**Point defects in crystals that contain oxygen and their maximum shift of a host atom and outward shift of the neighbours**

The table lists the maximum shift of a host atom and outward shift of the neighbours of 11 point defects in crystals that contain oxygen. All values were calculated with PBEsol in VASP.

| crystal | crystal structure | defect | max. shift of a host atom (Å) | mean outward shift of neighbours (Å) |
|---|---|---|---|---|
| Cs2NaAsO4 | P2_1/m | As vacancy, cell of 31 atoms | 0.84 | -0.3 |
| NaLiTa2O6 | R3 | Li-on-Na antisite, cell of 40 atoms | 0.13 | -0.1 |
| Be4TeO7 | F-43m | O vacancy (4-fold site), cell of 47 atoms | 0.04 | 0.0 |
| MgPbO2 | P4/nmm | Mg-on-Pb antisite, cell of 32 atoms | 0.10 | 0.0 |
| ZrHf2TiO8 | Cmmm | Zr-on-Hf antisite, cell of 24 atoms | 0.02 | 0.0 |
| KTaO3 | cubic perovskite | K vacancy, cell of 34 atoms | 0.03 | 0.0 |
| CaSeO4 | P6_222 | Ca vacancy, cell of 35 atoms | 0.78 | 0.0 |
| RuBiO3 | R3c | Ru vacancy, cell of 29 atoms | 0.81 | 0.1 |
| Si2GeSnO8 | Cmmm | Si vacancy, cell of 23 atoms | 0.29 | 0.2 |
| AlGaO3 | Cm | Ga vacancy (6-fold site), cell of 29 atoms | 0.32 | 0.2 |
| ZrGeO4 | I4_1/a | Ge vacancy, cell of 23 atoms | 0.19 | 0.2 |

Of all crystals in the table, the As vacancy in Cs2NaAsO4 has the largest maximum shift of a host atom, at 0.84 Å. The smallest maximum shift of a host atom belongs to the Zr-on-Hf antisite in ZrHf2TiO8, at 0.02 Å. For these crystals, the outward shift of the neighbours and the maximum shift of a host atom appear unrelated.